The following table contains net spin moment per atom and work function for 12 films with (111) faces. The values were calculated with SIESTA at the PBEsol level.

```
crystal	crystal structure	film	net moment per atom (μB)	work function (eV)
Fe3Ni(111)	Cu3Au type	8.0 Å	2.141	4.8
GaFe3(111)	Cu3Au type	6.2 Å	1.791	4.8
MnPt3(111)	Cu3Au type	20.1 Å	1.078	5.2
FePd3(111)	Cu3Au type	4.4 Å	1.046	5.1
CoNi6Cu(111)	–	8 Å, Co at the surface	0.678	4.9
Ni(111)	fcc	10.0 Å	0.667	4.9
CoCu2(111)	fluorite	15.6 Å	0.536	4.7
Ni2Pd3(111)	–	11 Å, Ni at the surface	0.526	4.5
Ni6CuAg(111)	–	8 Å, Ag at the surface	0.394	5.0
Ni3Cu(111)	–	8 Å, Cu at the surface	0.389	5.0
V2Ni3Si4(111)	–	9 Å, V at the surface	0.299	3.3
Ti2Co3Rh3(111)	–	8 Å, Rh at the surface	0.195	4.9
```

The net spin moment per atom ranges from 0.195 μB for Ti2Co3Rh3(111) to 2.141 μB for Fe3Ni(111). For these crystals, the net spin moment per atom cannot be judged from the work function, as no clear trend is seen.